For this exercise we take 18 crystals that contain zinc and tabulate their maximum zone-centre phonon frequency without LO shift, formation energy and Young's modulus, values that were calculated with PET-OMat-S using UPET 0.3.1. Note that the column for the mean atomic mass comes from the formula alone and not from the calculations.

| crystal | max. phonon at Γ, no LO shift (cm⁻¹) | formation energy (eV/atom) | mean atomic mass (u) | Young's modulus (GPa) |
|---|---|---|---|---|
| Zn2SiSnP4 (I-4) | 443.32 | −0.2635 | 50.2 | 115.4 |
| Zn2TeS (R3m) | 275.74 | −0.5722 | 72.6 | 59.7 |
| Ba4MgZnAs4 (I222) | 262.82 | −0.9817 | 93.9 | 45.8 |
| Zn6AsP3 (R-3m) | 288.27 | −0.0064 | 56.0 | 64.2 |
| La2ZnCu2Sn (Pc) | 213.05 | −0.3896 | 98.2 | 51.7 |
| ZnPtSn8 (C222) | 151.37 | −0.1157 | 121.0 | 40.3 |
| HfZnPd6 (P4/mmm) | 197.84 | −0.6167 | 110.3 | 145.9 |
| MgZn2CdS4 (P3m1) | 368.11 | −0.9029 | 49.5 | 60.7 |
| Zn2HgTe2Se (I-4m2) | 180.43 | −0.4093 | 110.9 | 51.2 |
| Hf4ZnSn (C2/m) | 164.62 | −0.2181 | 149.7 | 124.4 |
| Li2Zn (P6/mmm) | 389.51 | −0.1445 | 26.4 | 42.9 |
| ZnPbSbP (Pmm2) | 274.53 | 0.0578 | 106.3 | 52.9 |
| ScZn3Ag4 (Im-3m) | 217.79 | −0.0367 | 84.1 | 37.8 |
| Ti2ZnPd (P4mm) | 290.22 | −0.4168 | 66.9 | 138.8 |
| Zn4Al5Au (Cm) | 293.44 | 0.0000 | 59.3 | 47.3 |
| ZnNi4Pb (P-6m2) | 255.42 | 0.1121 | 84.6 | 77.3 |
| ZnCu2PbS4 (Pmn2_1) | 300.73 | −0.3692 | 66.0 | 60.8 |
| ZnCd7Te4S4 (R3m) | 295.50 | −0.5007 | 93.2 | 37.5 |

There is a general tendency for the mean atomic mass to be lower in crystals whose maximum zone-centre phonon frequency without LO shift is higher, even if not every pair follows it. One exception is ZnPbSbP compared with ScZn3Ag4. Its maximum zone-centre phonon frequency without LO shift of 274.53 cm⁻¹ exceeds the 217.79 cm⁻¹ of ScZn3Ag4, while its mean atomic mass of 106.3 u is higher than the 84.1 u of ScZn3Ag4.